Crystals of space group C222 with their computed longitudinal speed of sound and maximum zone-centre phonon frequency without LO shift

For 9 crystals of space group C222, the table gives the longitudinal speed of sound and maximum zone-centre phonon frequency without LO shift. These are calculated values, obtained with PET-OMAD-S in UPET 0.3.1.

| crystal | longitudinal speed of sound (km/s) | max. phonon at Γ, no LO shift (cm⁻¹) |
|---|---|---|
| AlGa2In3Sb6 | 3.70 | 296 |
| In4Cu2AsPSe4 | 4.01 | 312 |
| Sc4Cu2AsPSe4 | 4.31 | 338 |
| Ga4Cu2AsPSe4 | 4.54 | 346 |
| Al8Cu3Ir | 5.18 | 341 |
| Al6SbAsP4 | 6.38 | 418 |
| TiTa2Si6 | 6.55 | 397 |
| Ti2TaSi6 | 7.06 | 389 |
| Si3GeC2 | 8.59 | 693 |

As a rough rule in this set, the higher the maximum zone-centre phonon frequency without LO shift, the higher the longitudinal speed of sound, with some pairs breaking the pattern. Compare Al6SbAsP4 with Ti2TaSi6. The maximum zone-centre phonon frequency without LO shift is 418 cm⁻¹ for Al6SbAsP4 and 389 cm⁻¹ for Ti2TaSi6, so Al6SbAsP4 has the higher maximum zone-centre phonon frequency without LO shift. Even so, its longitudinal speed of sound is lower: 6.38 km/s against 7.06 km/s. At 693 cm⁻¹, Si3GeC2 tops the table in maximum zone-centre phonon frequency without LO shift, while AlGa2In3Sb6 sits at the bottom with 296 cm⁻¹.